The following table gives the band gap, mean nearest-neighbour distance and ionisation energy of 8 films with (100) faces that contain chlorine. Every value in it was calculated with PBEsol in the unnamed code.

\begin{tabular}{lrrrrr}
\hline
crystal & crystal structure & film & band gap (eV) & mean nearest-neighbour distance (Å) & ionisation energy (eV) \\
\hline
SrCl2(100) & Pnnm & 6.6 Å & 5.2 & 2.7918 & 7.54 \\
K2Na3Cl5(100) & I4/mmm & 6.3 Å & 4.1 & 2.8283 & 5.84 \\
PbClF(100) & P4/nmm & 8.1 Å & 3.8 & 2.5175 & 6.74 \\
Cs3Rb3IBr2Cl3(100) & Cmm2 & 8.7 Å & 3.7 & 3.4246 & 5.06 \\
Na3LiAgBr2Cl3(100) & Imm2 & 7.9 Å & 2.4 & 2.5952 & 5.53 \\
SrBiClO2(100) & Cmcm & 8.5 Å & 1.6 & 2.3818 & 5.76 \\
Si3SnCl(100) & – & 13 Å, H-capped, Cl at the surface & 0.7 & 2.2990 & 5.81 \\
Sr2FeClO3(100) & P4/nmm & 3.9 Å & 0.6 & 2.2073 & 4.48 \\
\hline
\end{tabular}

Where the band gap is larger, the ionisation energy is mostly higher as well. Not every pair fits. For Cs3Rb3IBr2Cl3(100) and Si3SnCl(100) the band gap is 3.7 eV and 0.7 eV, the ionisation energy 5.06 eV and 5.81 eV, so Cs3Rb3IBr2Cl3(100) has the lower ionisation energy in spite of its larger band gap. The ionisation energy ranges from 4.48 eV for Sr2FeClO3(100) up to 7.54 eV for SrCl2(100).